For 11 crystals with the fluorite structure, the table gives lattice parameter a, Fermi velocity and band gap. The values come from r2SCAN+rVV10 calculations run in VASP 6.6.1.

| crystal | a (Å) | mean Fermi velocity (×10⁵ m/s) | band gap (eV) |
|---|---|---|---|
| CoSi2 | 5.307 | 7.888 | 0.0 |
| CrSi2 | 5.677 | 7.443 | 0.0 |
| CuN2 | 3.355 | 6.918 | 0.0 |
| NiSi2 | 5.373 | 6.701 | 0.0 |
| AcH2 | 5.896 | 6.010 | 0.0 |
| PtW2 | 6.041 | 4.324 | 0.0 |
| CO2 | 4.448 | 4.150 | 0.0 |
| NiW2 | 5.729 | 4.009 | 0.0 |
| ZrSe2 | 6.565 | 3.297 | 0.0 |
| NiO2 | 4.650 | 2.671 | 0.0 |
| VO2 | 4.711 | 1.528 | 0.0 |

- Lattice parameter a ranges from 3.355 Å for CuN2 up to 6.565 Å for ZrSe2.
- Lattice parameter a does not follow Fermi velocity in any clear way here.
- Averaged over the 3 crystals that contain oxygen, the lattice parameter a is 4.603 Å. The remaining crystals average 5.493 Å.